# Table of maximum zone-centre phonon frequency without LO shift, elastic constant C11, shear modulus and elastic constant C13 for crystals of space group R-3 that contain tungsten

This section reports calculated values of the maximum zone-centre phonon frequency without LO shift, elastic constant C11, shear modulus and elastic constant C13 for 8 crystals of space group R-3 that contain tungsten. All calculations were carried out in UPET at the PET-OMat-S level.

| crystal | max. phonon at Γ, no LO shift (cm⁻¹) | C11 (GPa) | shear modulus (GPa) | C13 (GPa) |
|---|---|---|---|---|
| W3MoO12 | 990 | 281.87 | 123 | 137.95 |
| Li2IrWO6 | 825 | 256.27 | 86 | 122.61 |
| V6WN7 | 701 | 424.80 | 102 | 213.73 |
| NiWF6 | 624 | 44.07 | 20 | 23.58 |
| MnWF6 | 582 | 27.96 | 14 | 11.49 |
| Al10CoW | 406 | 186.76 | 60 | 77.38 |
| Al10CuW | 379 | 147.67 | 31 | 70.78 |
| TaW6 | 195 | 437.77 | 121 | 205.35 |

The elastic constant C11 and the elastic constant C13 show a broad tendency to go together. Crystals with a higher elastic constant C11 mostly also have a higher elastic constant C13. The trend does not hold for all pairs. The elastic constant C11 of TaW6 is higher than that of V6WN7 (437.77 GPa against 424.80 GPa), but its elastic constant C13 is lower (205.35 GPa against 213.73 GPa). The elastic constant C13 ranges from 11.49 GPa for MnWF6 to 213.73 GPa for V6WN7.